The following table reports calculated densities of states at the Fermi level for 12 crystals of two elements. The calculations were made with r2SCAN, and VASP was used throughout. The crystal structures had previously been relaxed with PBE, and these calculations were made on the relaxed structures. The mean atomic mass given in the table is determined by the composition alone and does not derive from the calculations.

| crystal | structure | DOS at the Fermi level (states/eV per atom) | mean atomic mass (u) |
|---|---|---|---|
| CoAg | CsCl type | 1.1 | 83.40 |
| RhRu | R-3m | 1.0 | 101.99 |
| NiCu | I4_1/amd | 0.9 | 61.12 |
| Nb2S5 | Cmmm | 0.7 | 49.44 |
| WN | WC type | 0.5 | 98.92 |
| NiBi4 | P4/nbm | 0.5 | 178.92 |
| NbN | rock salt | 0.4 | 53.46 |
| GeSb | NiAs type | 0.4 | 97.19 |
| NbGe2 | Fddd | 0.4 | 79.39 |
| NbSi2 | Fddd | 0.3 | 49.69 |
| NbN | WC type | 0.1 | 53.46 |
| TaN | WC type | 0.0 | 97.48 |

Comparison of the mean atomic mass with the density of states at the Fermi level reveals no consistent tendency in either direction. Of the crystals listed, 4 contain nitrogen. Their mean density of states at the Fermi level is 0.2 states/eV per atom, compared with 0.7 states/eV per atom for the others.